The mean nearest-neighbour distance, density and band gap shown here for 6 crystals that contain tin come from PBE+U calculations run in SIESTA. Unlike the other columns, the mean atomic mass comes directly from the formula.

| crystal | mean atomic mass (u) | mean nearest-neighbour distance (Å) | density (g/cm³) | band gap (eV) |
|---|---|---|---|---|
| Ba3ZrTiSnO9 (Amm2) | 54.25 | 2.22 | 6.2 | 2.64 |
| Ba2TiSnO6 (Fm-3m) | 53.72 | 2.20 | 6.4 | 2.31 |
| Ba3Ti2SnO9 (Cmmm) | 51.36 | 2.19 | 6.2 | 2.28 |
| HfSnO4 (P2/c) | 60.20 | 2.08 | 6.9 | 2.78 |
| SnO2 (P3_121) | 50.24 | 2.00 | 4.9 | 1.57 |
| ZrSn3O8 (P3m1) | 47.95 | 1.95 | 2.6 | 1.60 |

The largest mean nearest-neighbour distance in the table belongs to Ba3ZrTiSnO9 (2.22 Å), the smallest to ZrSn3O8 (1.95 Å). Where the mean atomic mass is higher, the mean nearest-neighbour distance tends to be larger too. Against the tendency, HfSnO4 has a higher mean atomic mass than Ba2TiSnO6 (60.20 u against 53.72 u) and still a mean nearest-neighbour distance that is smaller, 2.08 Å against 2.20 Å.